Computed change in volume per atom, density of states near the Fermi level and distance to the site's neighbours across point defects in crystals that contain silver

The change in volume per atom, density of states near the Fermi level and distance to the site's neighbours of 13 point defects in crystals that contain silver follow, all computed in the unnamed plane-wave code with PBEsol.

| crystal | crystal structure | defect | change in volume (%) | DOS within 0.4 eV of the Fermi level (states/eV per atom) | mean distance to neighbours (Å) |
|---|---|---|---|---|---|
| Ba2Ag2BiP | P-6m2 | 25% Cs | 5.755 | 0.206 | 3.9336 |
| In4Ag3Sb | Pm | 8.33% Pb | 2.651 | 0.365 | 3.2064 |
| TiAg | P4/nmm | Zr-doped, cell of 32 atoms | 1.170 | 0.581 | 2.9017 |
| NaAg2 | P6/mmm | Cd-doped, cell of 27 atoms | 0.754 | 0.266 | 3.0178 |
| CuAg5Sn2 | Pm | 5% Au | 0.049 | 0.267 | 2.9269 |
| ScAgGe | P-62m | Ga-doped, cell of 54 atoms | −0.006 | 0.270 | 2.6995 |
| AgPt3 | Cu3Au type | Ti-doped, cell of 32 atoms | −0.401 | 0.850 | 2.7400 |
| In4CuAg | I422 | Ni-doped, cell of 24 atoms | −0.827 | 0.384 | 2.7953 |
| ZrAg5 | P4/mmm | Cu-doped, cell of 24 atoms | −1.122 | 0.481 | 2.8832 |
| AgAu2Pt3 | C2 | 16.7% Li | −1.184 | 0.635 | 2.7941 |
| InAgSe2 | R-3m | Al-doped, cell of 28 atoms | −1.299 | 0.338 | 2.6087 |
| AgAuHg2 | Pmm2 | 25% Pd, −1.5% biaxial strain in the (001) plane | −1.710 | 0.317 | 2.9394 |
| Ag5Pb2O6 | P-31m | Ga-doped, cell of 26 atoms | −5.257 | 0.077 | 2.0311 |

A larger distance to the site's neighbours mostly goes with a larger change in volume per atom. Exceptions exist, among them AgAuHg2 with 25% Pd and Ga-doped ScAgGe. The distance to the site's neighbours of AgAuHg2 with 25% Pd is larger (2.9394 Å versus 2.6995 Å), while its change in volume per atom is smaller (−1.710 % versus −0.006 %).